Listed below are 12 point defects in crystals that contain lithium with their maximum gap near the Fermi level, change in volume per atom and distance to the site's neighbours, all calculated with PBEsol in the unnamed plane-wave code.

| crystal | crystal structure | defect | max. gap near the Fermi level (eV) | change in volume (%) | mean distance to neighbours (Å) |
|---|---|---|---|---|---|
| CaLi2SiO4 | I-42m | Ge-doped, cell of 32 atoms | 4.923 | 1.53 | 1.7623 |
| Li2O | Pnma | 6.25% P | 3.803 | 7.48 | 2.3291 |
| Li6BrClO2 | P4/mmm | Mg-doped, cell of 30 atoms | 3.404 | 4.81 | 1.9762 |
| Li2S | antifluorite | Cd-doped, cell of 48 atoms | 2.820 | 2.71 | 2.6875 |
| NaLiTaNbO6 | R3 | Pb-doped, cell of 40 atoms | 2.377 | 2.81 | 2.5570 |
| Li5NCl2 | R-3m | O-doped, cell of 32 atoms | 2.200 | 0.21 | 2.0990 |
| NaLiAsPN4 | I-4 | O-doped, cell of 32 atoms | 2.130 | 1.17 | 1.7576 |
| LiNbO3 | R3c | 7.14% Cu | 1.534 | 0.35 | 2.4017 |
| Li2NbBiO6 | R-3 | 25% Sn | 1.526 | -0.64 | 2.0702 |
| Li2In2SeS3 | C2 | 12.5% Sn | 1.312 | 0.74 | 2.6079 |
| NaLiAu2I2Br4 | P1 | 16.7% Se | 0.977 | -0.40 | 2.6210 |
| LiLa2FeO6 | R-3 | Sr-doped, cell of 40 atoms | 0.585 | -0.05 | 2.6565 |

As a rule, though not always, the entries with a larger maximum gap near the Fermi level also show a larger change in volume per atom. Ge-doped CaLi2SiO4 and Mg-doped Li6BrClO2 run against this tendency: Ge-doped CaLi2SiO4 has the larger maximum gap near the Fermi level of the two (4.923 eV against 3.404 eV), yet its change in volume per atom is smaller (1.53 % against 4.81 %). Among all entries, Ge-doped CaLi2SiO4 shows the largest maximum gap near the Fermi level (4.923 eV) and Sr-doped LiLa2FeO6 the smallest (0.585 eV).